For 10 crystals of space group P-3m1 that contain gallium, the minimum optical phonon frequencies were calculated with PBEsol using the unnamed plane-wave code, and the results are collected below. The mean atomic mass is taken from the formulas. It is not an output of the calculations.

| crystal | mean atomic mass (u) | min. optical phonon at Γ (cm⁻¹) |
|---|---|---|
| Ga3Cu2 | 67.3 | 88.80 |
| CaAl2Ga2 | 46.7 | 102.89 |
| Ga3Ag2 | 85.0 | 53.10 |
| ScGa2InO6 | 39.5 | 95.48 |
| SrAl2Ga2 | 56.2 | 95.72 |
| Sc2GaN3 | 33.6 | 118.61 |
| ScAl2GaO6 | 26.5 | 114.09 |
| AlGa2Co2 | 56.9 | 150.50 |
| LaAl2Ga2 | 66.5 | 71.13 |
| Ga2Ni | 66.0 | 82.76 |

The highest minimum optical phonon frequency in the table belongs to AlGa2Co2 (150.50 cm⁻¹), the lowest minimum optical phonon frequency to Ga3Ag2 (53.10 cm⁻¹). A higher minimum optical phonon frequency mostly goes with a lower mean atomic mass, though not in every case. AlGa2Co2 runs against this trend: its minimum optical phonon frequency is higher than that of ScGa2InO6 (150.50 cm⁻¹ against 95.48 cm⁻¹), yet its mean atomic mass is higher (56.9 u against 39.5 u).